Calculated values of density and volume per atom across crystals that contain silver

The data set covers 6 crystals that contain silver. For each of them the density and volume per atom were calculated in LAMMPS with EAM, and the results are listed in the table.

| crystal | structure | density (g/cm³) | volume per atom (Å³) |
|---|---|---|---|
| AgPd | R-3m | 11.34 | 15.69 |
| AlAg5 | P2/m | 9.26 | 16.92 |
| TaAgW3 | Cm | 16.47 | 16.95 |
| Ag3Au | P6_3/mmc | 12.76 | 16.94 |
| Ti2Cu2Ag | R3m | 7.02 | 15.65 |
| Ag2Pt | I4/mmm | 14.30 | 15.91 |

Among the crystals listed, the largest volume per atom belongs to TaAgW3 (16.95 Å³) and the smallest volume per atom to Ti2Cu2Ag (15.65 Å³). In general, the density follows the volume per atom: where the volume per atom is larger, the density is usually higher too. Set against AgPd, AlAg5 breaks the pattern: with 16.92 Å³ its volume per atom is larger than the 15.69 Å³ of AgPd, but with 9.26 g/cm³ its density is lower than the 11.34 g/cm³ of AgPd. A crystal's density is its mean atomic mass over its volume per atom. Expressed in u and Å³, this ratio becomes a density in g/cm³ once it is multiplied by 1.6605. The volume per atom hardly separates AgPd (15.69 Å³) from Ti2Cu2Ag (15.65 Å³), while the density does: 11.34 g/cm³ against 7.02 g/cm³.